# Computed effective hole mass, band gap and effective electron mass of crystals of space group P4/mmm

Here are 8 crystals of space group P4/mmm with their effective hole mass, band gap and effective electron mass. None of these numbers were measured. They come from LDA calculations run in FLEUR. The atom positions and cell shapes come from an earlier relaxation with r2SCAN. No calculation went into the mean atomic mass. The formula determines it.

\begin{tabular}{lrrrr}
\hline
crystal & mean atomic mass (u) & hole mass (mₑ) & band gap (eV) & electron mass (mₑ) \\
\hline
SrTiAl2O6 & 28.54 & 0.62 & 0.359 & 0.867 \\
Li6SbAs & 29.79 & 0.30 & 0.814 & 0.344 \\
Sr2SiGeO6 & 37.19 & 0.92 & 1.108 & 0.240 \\
SrHfAl2O6 & 41.61 & 1.70 & 2.090 & 0.546 \\
Ba2ZrSnO6 & 58.06 & 1.29 & 2.205 & 0.311 \\
InSb2BrO4 & 62.78 & 0.78 & 0.917 & 0.242 \\
Ba3GeSe4 & 100.06 & 0.56 & 1.131 & 0.226 \\
CsPbIBr2 & 125.36 & 0.14 & 1.338 & 0.168 \\
\hline
\end{tabular}

The effective electron mass ranges from 0.168 mₑ for CsPbIBr2 up to 0.867 mₑ for SrTiAl2O6. In most cases, the crystal with the larger effective electron mass has the lower mean atomic mass. Not every crystal fits. Ba2ZrSnO6 has a larger effective electron mass than Sr2SiGeO6, 0.311 mₑ against 0.240 mₑ. Yet its mean atomic mass is higher, 58.06 u against 37.19 u. On average, the effective electron mass is 0.551 mₑ for the 3 crystals that contain strontium, and 0.258 mₑ for the others.